Below are 10 films that contain germanium with their mean nearest-neighbour distance and work function, each calculated with PBEsol using GPAW.

```
crystal,crystal structure,film,mean nearest-neighbour distance (Å),work function (eV)
Si5Ge2C3(100),C2,3.8 Å,1.97,4.91
Be2GaCo4Ge(11-20),R-3m,5.8 Å,2.31,4.97
FeSiGe(010),Ima2,8.5 Å,2.35,4.88
CoGe(100),C2/m,17.0 Å,2.35,4.57
CoMoGe2(100),P2_1,4.8 Å,2.44,4.78
TiSiGe(010),P2_1/c,9.8 Å,2.52,4.05
WGe2(110),I4/mmm,7.0 Å,2.58,4.47
SrPd2Ge2(100),I4/mmm,8.7 Å,2.61,3.90
ZrGe(100),NiAs type,9.4 Å,2.69,4.20
GePb(0001),–,"12 Å, Ge at the surface",3.04,4.76
```

- Of all entries, Be2GaCo4Ge(11-20) has the largest work function (4.97 eV) and SrPd2Ge2(100) the smallest work function (3.90 eV).
- In most pairs of crystals, the one with the larger mean nearest-neighbour distance has the smaller work function.
- Compared with TiSiGe(010), GePb(0001) has a larger mean nearest-neighbour distance (3.04 Å against 2.52 Å) and still a work function that is larger (4.76 eV against 4.05 eV).